### Calculated net spin moment per atom, volume per atom and formation energy of crystals of space group C2/m that contain arsenic

Calculated values of the net spin moment per atom, volume per atom and formation energy are reported here for 10 crystals of space group C2/m that contain arsenic. All calculations used PBE as implemented in VASP.

| crystal | net moment per atom (μB) | volume per atom (Å³) | formation energy (eV/atom) |
|---|---|---|---|
| Sr2Co2As3 | 0.006 | 21.9 | −0.627 |
| SrCa2Fe6As6 | 0.000 | 17.1 | −0.526 |
| Sr2Fe2As3 | 0.000 | 23.1 | −0.597 |
| Nb6CrAs4 | 0.203 | 17.1 | −0.442 |
| La3Ni2Pd5As4 | 0.000 | 18.6 | −0.861 |
| Ni2PbAs2H2O10 | 0.118 | 11.6 | −1.053 |
| Fe2PbAs2H2O10 | 0.547 | 12.0 | −1.175 |
| V2As2P | 0.000 | 15.9 | −0.420 |
| Mn5Cu4As4 | 0.000 | 14.1 | −0.023 |
| MnSnAs2O8 | 0.416 | 13.6 | −1.342 |

In general, the net spin moment per atom is smaller where the formation energy is higher, although the trend is not strict. The tendency does not hold for Nb6CrAs4 and La3Ni2Pd5As4. Although Nb6CrAs4 has a higher formation energy (−0.442 eV/atom, against −0.861 eV/atom for La3Ni2Pd5As4), its net spin moment per atom of 0.203 μB is larger than the 0.000 μB of La3Ni2Pd5As4. Separating the table into the 3 crystals that contain oxygen and the rest gives mean values of net spin moment per atom of 0.360 μB and 0.030 μB, respectively.